Here you find calculated outward shift of the neighbours, defect formation energy and density of states near the Fermi level for 18 point defects in crystals that contain germanium. The method is r2SCAN, and the program is the unnamed code.

| crystal | crystal structure | defect | mean outward shift of neighbours (Å) | defect formation energy (eV) | DOS within 0.4 eV of the Fermi level (states/eV per atom) |
|---|---|---|---|---|---|
| SiGeSn2 | P3m1 | Sn vacancy (next to 1 Ge and 3 Sn), cell of 31 atoms | -0.54 | 1.1 | 0.25 |
| W4Si5Ge3 | Amm2 | W vacancy (next to 1 Ge and 9 Si), cell of 23 atoms | -0.04 | 3.4 | 0.20 |
| SiGe2C | P3m1 | Ge-on-Si antisite (next to 4 C), cell of 32 atoms | 0.10 | 0.5 | 0.12 |
| Si2Ge9C | P3m1 | Ge vacancy (site 2 of 9), cell of 47 atoms | -0.20 | 3.1 | 0.14 |
| Si4GeC | P3m1 | Si-on-Ge antisite, cell of 24 atoms | -0.03 | -0.2 | 0.09 |
| Ag2GeO3 | Pmmn | Ge vacancy, cell of 23 atoms | 0.38 | 8.1 | 0.39 |
| Si3GeSnC3 | P3m1 | Ge-on-Si antisite (site 3 of 3), cell of 32 atoms | 0.07 | 0.9 | 0.09 |
| Si3GeSn2C4 | P3m1 | Ge-on-C antisite (next to 1 Si), cell of 40 atoms | 0.43 | 3.2 | 0.07 |
| TiNbSiGe | Cm | Ti vacancy, cell of 31 atoms | -0.08 | 2.2 | 0.47 |
| Pt8Si5Ge3 | Pm | Pt vacancy (site 1 of 6), cell of 31 atoms | -0.09 | 1.7 | 0.26 |
| Ti4Si3Ge | P2/m | Ge-on-Si antisite (site 3 of 3), cell of 32 atoms | 0.04 | 0.1 | 0.53 |
| Ti6SiGe2 | P-62m | Ti-on-Ge antisite, cell of 54 atoms | 0.05 | 3.3 | 0.67 |
| ZnNi2Ge | Heusler | Ni-on-Zn antisite, cell of 32 atoms | 0.01 | 0.0 | 0.49 |
| Si2GeSnC2 | I-4m2 | C vacancy, cell of 29 atoms | -0.06 | 0.2 | 0.18 |
| Si3Ge7C4 | R3m | Ge vacancy (site 5 of 7), cell of 41 atoms | -0.35 | -0.9 | 0.16 |
| NiPd2RuGe2 | P-4m2 | Ge vacancy, cell of 23 atoms | -0.06 | 2.9 | 0.68 |
| W5Ge3 | P6_3/mcm | W vacancy (8-fold site), cell of 31 atoms | -0.15 | -1.2 | 0.61 |
| GeSn | zinc blende | Ge vacancy, cell of 31 atoms | -0.33 | 2.2 | 0.23 |

The Ge vacancy in NiPd2RuGe2 has the highest density of states near the Fermi level in the table, with 0.68 states/eV per atom. The Ge-on-C antisite in Si3GeSn2C4 has the lowest density of states near the Fermi level, with 0.07 states/eV per atom. The density of states near the Fermi level does not tell you much about the outward shift of the neighbours here. We see no clear trend. The mean density of states near the Fermi level is 0.12 states/eV per atom for the 7 crystals that contain carbon. It is 0.43 states/eV per atom for the remaining crystals. The defects are neutral. Their energies are for atoms exchanged with the pure elements.